Crystals of space group P4/mmm: calculated mean nearest-neighbour distance and formation energy

The values of mean nearest-neighbour distance and formation energy below were calculated, not measured. They cover 17 crystals of space group P4/mmm and were obtained with RPBE in VASP 6.6.1.

```json
[
  {"crystal": "Ti2Al5W", "mean nearest-neighbour distance (Å)": 2.7824, "formation energy (eV/atom)": -0.27},
  {"crystal": "Ti2Al5Mo", "mean nearest-neighbour distance (Å)": 2.7804, "formation energy (eV/atom)": -0.32},
  {"crystal": "GaInSe2", "mean nearest-neighbour distance (Å)": 2.9033, "formation energy (eV/atom)": -0.33},
  {"crystal": "Ti2TaAl5", "mean nearest-neighbour distance (Å)": 2.8067, "formation energy (eV/atom)": -0.35},
  {"crystal": "Ti2NbAl5", "mean nearest-neighbour distance (Å)": 2.8063, "formation energy (eV/atom)": -0.38},
  {"crystal": "Ti2CoPt", "mean nearest-neighbour distance (Å)": 2.6750, "formation energy (eV/atom)": -0.56},
  {"crystal": "ScInN2", "mean nearest-neighbour distance (Å)": 2.3189, "formation energy (eV/atom)": -0.57},
  {"crystal": "Ti2AuPt", "mean nearest-neighbour distance (Å)": 2.8230, "formation energy (eV/atom)": -0.61},
  {"crystal": "ScGaN2", "mean nearest-neighbour distance (Å)": 2.2235, "formation energy (eV/atom)": -0.71},
  {"crystal": "HfNbC2", "mean nearest-neighbour distance (Å)": 2.2833, "formation energy (eV/atom)": -0.81},
  {"crystal": "ScAlN2", "mean nearest-neighbour distance (Å)": 2.1795, "formation energy (eV/atom)": -1.21},
  {"crystal": "BaCa2PbO", "mean nearest-neighbour distance (Å)": 2.8000, "formation energy (eV/atom)": -1.29},
  {"crystal": "HfRuSn2O6", "mean nearest-neighbour distance (Å)": 2.1812, "formation energy (eV/atom)": -1.46},
  {"crystal": "YScN2", "mean nearest-neighbour distance (Å)": 2.3777, "formation energy (eV/atom)": -1.57},
  {"crystal": "HfTiSn2O6", "mean nearest-neighbour distance (Å)": 2.1624, "formation energy (eV/atom)": -2.14},
  {"crystal": "ZrHfPb2O6", "mean nearest-neighbour distance (Å)": 2.2689, "formation energy (eV/atom)": -2.35},
  {"crystal": "LaYAl2O6", "mean nearest-neighbour distance (Å)": 2.0411, "formation energy (eV/atom)": -3.04}
]
```

Sorting by the formation energy roughly sorts the crystals by the mean nearest-neighbour distance as well, in the same direction. One exception involves Ti2Al5Mo and Ti2AuPt. Of the two, Ti2Al5Mo has the higher formation energy, -0.32 eV/atom to -0.61 eV/atom. Its mean nearest-neighbour distance, at 2.7804 Å, is smaller than the 2.8230 Å of Ti2AuPt. A further exception is ScInN2 compared with BaCa2PbO. The formation energy of ScInN2 is higher: -0.57 eV/atom versus -1.29 eV/atom. Its mean nearest-neighbour distance is still smaller: 2.3189 Å versus 2.8000 Å. For the mean nearest-neighbour distance, LaYAl2O6 marks the low end of the table and GaInSe2 the high end.